Calculated band gap and mean nearest-neighbour distance for crystals of space group Cm that contain bromine

The table below lists band gap and mean nearest-neighbour distance for 16 crystals of space group Cm that contain bromine. These are calculated values, obtained with PBE+D3(BJ) using the unnamed plane-wave code.

```
crystal,band gap (eV),mean nearest-neighbour distance (Å)
Al2PBr,0.000,2.37
Al2AsBr,0.000,2.44
Al2BiBr,0.293,2.61
In2SbBr,0.387,2.85
Al2SbBr,0.402,2.58
Bi4I3Br,0.539,3.05
Ga2SbBr,0.633,2.61
Nb2Br7Cl,0.788,2.52
Nb2Se3SBr4,0.801,2.49
Nb2Br5Cl3,0.803,2.48
Ta2Br5Cl3,0.919,2.48
NbSeSBr2,1.041,2.46
Nb2SeS3Br4,1.100,2.43
VBrCl,1.237,2.51
Cd3Br5Cl,2.755,2.74
CdBrCl,2.908,2.70
```

The band gap does not say much about the mean nearest-neighbour distance here. The two do not follow any clear pattern. Replacing one element by the next one down its group gives Al2SbBr 0.402 eV, Ga2SbBr 0.633 eV, In2SbBr 0.387 eV, and the band gap shows no steady trend. Averaged over the 6 entries that contain chlorine, the band gap is 1.568 eV, compared with 0.520 eV for the remaining ones.

It is worth remembering that a calculation of this type cannot say whether a crystal can be made. Some of the ones listed here exist only on paper.